# Table of density and mean nearest-neighbour distance for crystals of space group Pmm2 that contain tungsten

Listed below are 13 crystals of space group Pmm2 that contain tungsten with their density and mean nearest-neighbour distance, as obtained from PET-OMat-S calculations in UPET 0.3.1. Mean atomic masses are taken from the formulas, not from the calculations.

\begin{tabular}{lrrr}
\hline
crystal & density (g/cm³) & mean atomic mass (u) & mean nearest-neighbour distance (Å) \\
\hline
CoPtW2 & 17.82 & 155.4 & 2.70 \\
Al3Ru2W3 & 11.60 & 104.3 & 2.65 \\
Ni2WMo & 12.47 & 99.3 & 2.61 \\
HfTiW2Si4 & 9.33 & 88.3 & 2.59 \\
TaWMo2P4 & 9.48 & 85.1 & 2.47 \\
WMoC2 & 12.02 & 76.0 & 2.20 \\
TiNi3Cu3W & 9.85 & 74.8 & 2.52 \\
Co7W & 10.84 & 74.5 & 2.47 \\
TiWN2 & 10.79 & 64.9 & 2.16 \\
Al4Co2WMo & 7.56 & 63.2 & 2.59 \\
HfW2GeO10 & 7.06 & 55.6 & 1.88 \\
VWO5 & 5.60 & 45.0 & 1.85 \\
TiWSi2O8 & 5.88 & 34.7 & 1.81 \\
\hline
\end{tabular}

Where the mean nearest-neighbour distance is larger, the mean atomic mass is mostly higher as well. An exception is Al4Co2WMo: its mean nearest-neighbour distance is larger than that of WMoC2 (2.59 Å against 2.20 Å), but its mean atomic mass is lower (63.2 u against 76.0 u). Across the table, the mean nearest-neighbour distance ranges from 1.81 Å for TiWSi2O8 to 2.70 Å for CoPtW2.